## Crystals of space group Fm-3m: volume per atom and maximum atomic spin moment

Calculated values of the volume per atom and maximum atomic spin moment for 6 crystals of space group Fm-3m are collected in the table. The calculations used WC in GPAW 26.7.0.

```
crystal   volume per atom (Å³)  max. spin moment of an atom (μB)
K2MoCl6                 25.996                              1.56
ZrNiF6                  15.789                              1.74
TiNiF6                  14.193                              1.73
Ba2CoWO6                13.008                              2.56
Ca2CoWO6                11.668                              2.50
AlFe3                   11.497                              2.31
```

Ba2CoWO6 has the largest maximum atomic spin moment in the table, 2.56 μB, and K2MoCl6 the smallest, 1.56 μB. A larger maximum atomic spin moment mostly goes with a smaller volume per atom in this table. Compare Ba2CoWO6 with AlFe3. The maximum atomic spin moment of Ba2CoWO6 is larger (2.56 μB against 2.31 μB), while its volume per atom is larger (13.008 Å³ against 11.497 Å³).